We calculated the density and volume per atom of 14 crystals that contain calcium with PET-MAD-S 1.6+D3(BJ), using UPET, and collected the results in the table below. Unlike the other columns, the mean atomic mass is simply worked out from the formula.

```
crystal               structure  mean atomic mass (u)  density (g/cm³)  volume per atom (Å³)
CaLi2SiO4                 I-42m                 18.25             3.03                 10.00
CaCdF4                     Pmmn                 38.08             4.83                 13.09
Ca3Al2N4                   C2/c                 25.58             3.24                 13.09
Ca3Ga2N4                   C2/c                 35.08             4.32                 13.47
Ca3WO6                      R-3                 40.01             4.85                 13.71
CaSeO3                     Pnma                 33.41             3.91                 14.19
Ca2NCl                    P-3m1                 32.40             2.88                 18.71
Ca4CCl4                  I4/mmm                 34.90             2.73                 21.24
Ca2Ge                      Pnma                 50.93             3.13                 27.05
Ca2Mg4Bi3As                  Cm                 87.92             5.26                 27.77
CaMgZn2Sn2Se8                C2                 76.02             4.52                 27.91
CaBr2                  fluorite                 66.63             3.73                 29.64
CsCaCl3        cubic perovskite                 55.87             2.99                 31.01
CaTe                  rock salt                 83.84             4.37                 31.86
```

Looking at the volume per atom, CaTe comes out on top with 31.86 Å³, and CaLi2SiO4 comes last with 10.00 Å³. There is a tendency for a higher mean atomic mass to come with a larger volume per atom, with some exceptions. The trend does not hold for CaCdF4 and Ca2NCl. The mean atomic mass is 38.08 u for CaCdF4 and 32.40 u for Ca2NCl, while the volume per atom is 13.09 Å³ for CaCdF4, which is smaller than the 18.71 Å³ of Ca2NCl. If we take only the 3 crystals that contain oxygen, the mean volume per atom is 12.63 Å³. For the rest it is 23.17 Å³.